### Films with (110) faces: calculated ionisation energy and minimum direct gap

For 8 films with (110) faces, the table shows the ionisation energy and minimum direct gap. These were obtained from RPBE+D3 calculations in GPAW. All structures had first been relaxed with PBEsol.

```
crystal,crystal structure,film,ionisation energy (eV),minimum direct gap (eV)
SiO2(110),I-42d,7.1 Å,7.7,4.24
InP(110),–,"8 Å, P at the surface",5.2,1.40
BaTe(110),rock salt,19.7 Å,3.9,1.39
Rb3I2Br(110),P4/mmm,12.1 Å,5.0,3.48
InAs(110),zinc blende,4.3 Å,5.0,1.61
AlSb(110),zinc blende,17.4 Å,4.8,1.31
In2SbP(110),–,"8 Å, Sb at the surface",4.1,0.79
MgO(110),rock salt,4.5 Å,4.3,1.43
```

Crystals with a higher ionisation energy mostly have a larger minimum direct gap as well. There are exceptions. InP(110) and Rb3I2Br(110) go against this tendency. The ionisation energy of InP(110) is higher, 5.2 eV against 5.0 eV. Yet its minimum direct gap is smaller, 1.40 eV against 3.48 eV. The mean minimum direct gap is 1.27 eV for the 3 crystals that contain indium. It is 2.37 eV for the remaining crystals.